Formation energy, electron mean free path at 300 K and Drude plasma energy across a set of crystals that contain indium

The values in this table were calculated, not taken from elsewhere: formation energy, electron mean free path at 300 K and Drude plasma energy for 14 crystals that contain indium, from r2SCAN runs in the unnamed plane-wave code.

```json
[
  {"crystal": "In2Ag (antifluorite)", "formation energy (eV/atom)": -0.060, "electron mean free path at 300 K (nm)": 12.49, "Drude plasma energy (eV)": 8.14},
  {"crystal": "InAg5 (R32)", "formation energy (eV/atom)": -0.042, "electron mean free path at 300 K (nm)": 26.03, "Drude plasma energy (eV)": 7.25},
  {"crystal": "InCuPd2 (I4/mmm)", "formation energy (eV/atom)": -0.447, "electron mean free path at 300 K (nm)": 32.48, "Drude plasma energy (eV)": 7.05},
  {"crystal": "In2Cu2Au (P3m1)", "formation energy (eV/atom)": -0.113, "electron mean free path at 300 K (nm)": 15.26, "Drude plasma energy (eV)": 6.88},
  {"crystal": "In2Ni2Au (P3m1)", "formation energy (eV/atom)": -0.169, "electron mean free path at 300 K (nm)": 10.54, "Drude plasma energy (eV)": 5.71},
  {"crystal": "In3NiPd (P3m1)", "formation energy (eV/atom)": -0.373, "electron mean free path at 300 K (nm)": 19.35, "Drude plasma energy (eV)": 5.40},
  {"crystal": "In2Ni3Sn (P6/mmm)", "formation energy (eV/atom)": -0.215, "electron mean free path at 300 K (nm)": 14.44, "Drude plasma energy (eV)": 5.08},
  {"crystal": "InNiSb (half-Heusler)", "formation energy (eV/atom)": -0.182, "electron mean free path at 300 K (nm)": 13.29, "Drude plasma energy (eV)": 5.08},
  {"crystal": "Zn2InN (R-3m)", "formation energy (eV/atom)": 0.141, "electron mean free path at 300 K (nm)": 5.31, "Drude plasma energy (eV)": 4.87},
  {"crystal": "InNi2Cu (P4/mmm)", "formation energy (eV/atom)": -0.053, "electron mean free path at 300 K (nm)": 20.98, "Drude plasma energy (eV)": 4.53},
  {"crystal": "Sc3InO (Pm-3m)", "formation energy (eV/atom)": -1.635, "electron mean free path at 300 K (nm)": 4.70, "Drude plasma energy (eV)": 3.44},
  {"crystal": "V5In (Cmmm)", "formation energy (eV/atom)": 0.019, "electron mean free path at 300 K (nm)": 2.88, "Drude plasma energy (eV)": 3.16},
  {"crystal": "Sc3InN (Pm-3m)", "formation energy (eV/atom)": -1.294, "electron mean free path at 300 K (nm)": 9.80, "Drude plasma energy (eV)": 2.95},
  {"crystal": "LaIn2 (Imma)", "formation energy (eV/atom)": -0.666, "electron mean free path at 300 K (nm)": 3.03, "Drude plasma energy (eV)": 2.78}
]
```

In2Ag had the highest Drude plasma energy in the table (8.14 eV), and LaIn2 had the lowest Drude plasma energy (2.78 eV). There was a general tendency for a higher Drude plasma energy to go with a longer electron mean free path at 300 K. This did not hold for In2Ag compared with InNi2Cu. With a higher Drude plasma energy of 8.14 eV against 4.53 eV, In2Ag still had a shorter electron mean free path at 300 K, 12.49 nm against 20.98 nm.